Calculated density of states near the Fermi level and net spin moment per atom of films with (100) faces that contain palladium

For this report, the density of states near the Fermi level and net spin moment per atom of 8 films with (100) faces that contain palladium were calculated with PBE using SIESTA, and the results are collected in the following table. For the structures, I used geometries that had been relaxed earlier with PBEsol.

```
crystal          crystal structure                    film  DOS within 0.2 eV of the Fermi level (states/eV per atom)  net moment per atom (μB)
Ni5Pd(100)                    C2/m                  15.1 Å                                                      1.702                      0.63
Co2Ni3Pd(100)                    –  8 Å, Co at the surface                                                      1.304                      1.02
Ni3PdPt(100)                     –  7 Å, Pt at the surface                                                      1.690                      0.59
Mn2Ni3Pd(100)                    –  8 Å, Mn at the surface                                                      0.864                      1.73
InNi3Pd(100)                     –  7 Å, In at the surface                                                      1.374                      0.36
Ni3Pd2(100)                      –  7 Å, Pd at the surface                                                      1.639                      0.58
Co3Pd(100)                    Imm2                   6.4 Å                                                      1.208                      1.47
FeNi2Pd2Pt(100)                 C2                   4.3 Å                                                      1.117                      0.92
```

At 1.73 μB, the net spin moment per atom of Mn2Ni3Pd(100) is the largest in the table, whereas InNi3Pd(100) has the smallest net spin moment per atom, with 0.36 μB. In most cases, the crystals with a larger net spin moment per atom are the ones whose density of states near the Fermi level is lower, so the two properties tend to change in opposite directions. An example that breaks the trend is Ni5Pd(100), whose net spin moment per atom of 0.63 μB is larger than the 0.36 μB of InNi3Pd(100), but whose density of states near the Fermi level of 1.702 states/eV per atom is higher than the 1.374 states/eV per atom of InNi3Pd(100).